Computed change in volume per atom and substitution energy: bismuth-doped crystals

VASP calculations with r2SCAN give the change in volume per atom and substitution energy listed here for 14 bismuth-doped crystals.

| crystal | crystal structure | defect | change in volume (%) | substitution energy (eV) |
|---|---|---|---|---|
| ZrC | rock salt | Bi-doped, cell of 32 atoms | 1.78 | 7.8 |
| Ti2Sn | P6_3/mmc | Bi-doped, cell of 36 atoms | 0.51 | 0.9 |
| Si3Ge3N8 | Imm2 | Bi-doped, cell of 28 atoms | 5.74 | 5.1 |
| Cd4Se3S | P3m1 | Bi-doped, cell of 32 atoms | 1.60 | 2.7 |
| Si7Ge | R3 | Bi-doped, cell of 32 atoms | 2.04 | 1.2 |
| Ge2SnTe3 | Cm | Bi-doped, cell of 24 atoms | -0.59 | 0.8 |
| SnC | zinc blende | Bi-doped, cell of 32 atoms | 1.84 | 2.6 |
| MgZn3O4 | P3m1 | Bi-doped, cell of 32 atoms | 4.77 | 6.4 |
| Ge3Sn3TeSe5 | P3m1 | Bi-doped, cell of 36 atoms | -0.35 | 0.9 |
| Zr3HfN4 | Cmmm | Bi-doped, cell of 32 atoms | 2.53 | 7.8 |
| ZnCd2HgTe4 | P3m1 | Bi-doped, cell of 32 atoms | 0.22 | 1.4 |
| ZnCdSe2 | P3m1 | Bi-doped, cell of 32 atoms | 1.63 | 2.9 |
| HfTi3C3N | R3m | Bi-doped, cell of 32 atoms | 2.65 | 8.5 |
| Rh3Sn2S2 | R-3m | Bi-doped, cell of 28 atoms | 2.07 | 1.9 |

Bi-doped Si3Ge3N8 has the largest change in volume per atom in the table, 5.74 %, and Bi-doped Ge2SnTe3 the smallest, -0.59 %. Crystals with a larger change in volume per atom mostly have a higher substitution energy as well. Compare Bi-doped Si7Ge and Bi-doped Cd4Se3S: the change in volume per atom is larger for Bi-doped Si7Ge (2.04 %, against 1.60 %), but the substitution energy is lower (1.2 eV, against 2.7 eV).

The defects are neutral. Their energies refer to atoms exchanged with the pure elements.